The table below contains 10 crystals of space group P4/mmm, together with their elastic constant C44, formation energy and elastic constant C12 as calculated in UPET with PET-OMat-S.

| crystal | C44 (GPa) | formation energy (eV/atom) | C12 (GPa) |
|---|---|---|---|
| MnCr2Fe | 98 | 0.098 | 122 |
| Fe6Ni5Pt | 121 | -0.068 | -40 |
| TiFe3 | 93 | -0.194 | 104 |
| Ti3Co | 61 | -0.203 | 93 |
| TaCo2Rh | 179 | -0.344 | 196 |
| Lu2Al8Co | 65 | -0.430 | 41 |
| ZrPdSi2 | 44 | -0.567 | 146 |
| LaAl7N8 | 29 | -0.941 | 6 |
| Ca6SbPN2 | 48 | -1.078 | 23 |
| NaCuCl2 | 15 | -1.109 | 28 |

On the whole, a higher formation energy goes together with a higher elastic constant C44 in this table. The tendency does not hold for every pair. For MnCr2Fe, the formation energy is higher than for TaCo2Rh (0.098 eV/atom and -0.344 eV/atom), but the elastic constant C44 is lower (98 GPa and 179 GPa). Among the crystals listed, 3 contain iron. Their mean formation energy is -0.055 eV/atom, compared with -0.667 eV/atom for the rest.